### Volume per atom and net spin moment per atom computed for crystals of space group Amm2

We collect here the volume per atom and net spin moment per atom of 11 crystals of space group Amm2. Each value was computed with PBE+U using VASP 6.6.1.

```
crystal	volume per atom (Å³)	net moment per atom (μB)
La3GdCu5As8	20.0	0.413
Eu2Fe4AsP3	16.5	1.389
Li2VAg2O4	14.7	0.000
Na2Co2C3O9	13.5	0.000
SrTa4V2O16	12.6	0.000
CdNi7O8	11.8	0.125
SrV6O16	11.7	0.000
NaV6O15F	11.5	0.000
V5MnO9F3	11.4	0.611
V3FeO6F2	11.1	0.750
V3NiO6F2	10.9	0.417
```

La3GdCu5As8 shows the largest volume per atom in the table, with 20.0 Å³. V3NiO6F2 lies at the other end, with 10.9 Å³. Knowing the net spin moment per atom of a crystal in this table says little about its volume per atom. A similar net spin moment per atom does not imply a similar volume per atom. La3GdCu5As8 and V3NiO6F2 have net spin moments per atom of 0.413 μB and 0.417 μB but volumes per atom of 20.0 Å³ and 10.9 Å³.

The calculations do not establish that all of these crystals can be made. Several exist only as theoretical structures.